This exercise uses 9 crystals of space group C2/m that contain palladium. Their Debye temperature, density, volume per atom and minimum optical phonon frequency come from calculations with EAM in LAMMPS 22 Jul 2025.

| crystal | elastic Debye temperature (K) | density (g/cm³) | volume per atom (Å³) | min. optical phonon at Γ (cm⁻¹) |
|---|---|---|---|---|
| Ni3Pd | 361.09 | 9.760 | 12.02 | 91.6 |
| Pd3Pt2 | 274.72 | 16.025 | 14.70 | 84.0 |
| Fe2CoNi3Pd2 | 341.35 | 9.421 | 12.33 | 74.5 |
| Fe3Pd | 320.10 | 9.021 | 12.61 | 80.4 |
| Co5Pd2 | 342.81 | 9.743 | 12.36 | 94.3 |
| FePd3 | 311.48 | 11.129 | 13.99 | 96.1 |
| CuAgPd2 | 266.15 | 10.871 | 14.67 | 82.5 |
| NiPd | 293.40 | 10.448 | 13.12 | 85.8 |
| Ni2PdPt | 294.15 | 13.545 | 12.84 | 103.5 |

Crystals with a larger volume per atom mostly have a lower Debye temperature. Compare Pd3Pt2 and CuAgPd2. The volume per atom is larger for Pd3Pt2, 14.70 Å³ against 14.67 Å³. Still, the Debye temperature of Pd3Pt2 is higher, 274.72 K against 266.15 K.